### Calculated mean nearest-neighbour distance, band gap and effective electron mass for crystals that contain lutetium

Using VASP 6.6.1 with PBEsol, the mean nearest-neighbour distance, band gap and effective electron mass were calculated for 7 crystals that contain lutetium, and the results are collected in the table below. In general, PBEsol gives band gaps smaller than those that are measured.

| crystal | mean nearest-neighbour distance (Å) | band gap (eV) | electron mass (mₑ) |
|---|---|---|---|
| Lu3GaO6 (R-3) | 2.060 | 3.70 | 0.39 |
| LaLu5ScAlO12 (Cm) | 2.033 | 3.80 | 0.43 |
| Lu3AsSe3 (R3m) | 2.758 | 0.50 | 0.45 |
| LuYO3 (cubic perovskite) | 2.253 | 0.82 | 0.55 |
| La2LuAlO6 (P4/mmm) | 2.095 | 1.16 | 0.60 |
| LaLuAl2O6 (Imm2) | 1.973 | 4.36 | 0.84 |
| Lu2YSc3O9 (P3m1) | 2.165 | 3.35 | 1.36 |

Looking at the effective electron mass, the two ends of the range are Lu2YSc3O9 with 1.36 mₑ and Lu3GaO6 with 0.39 mₑ. No clear tendency links the mean nearest-neighbour distance to the effective electron mass in these results.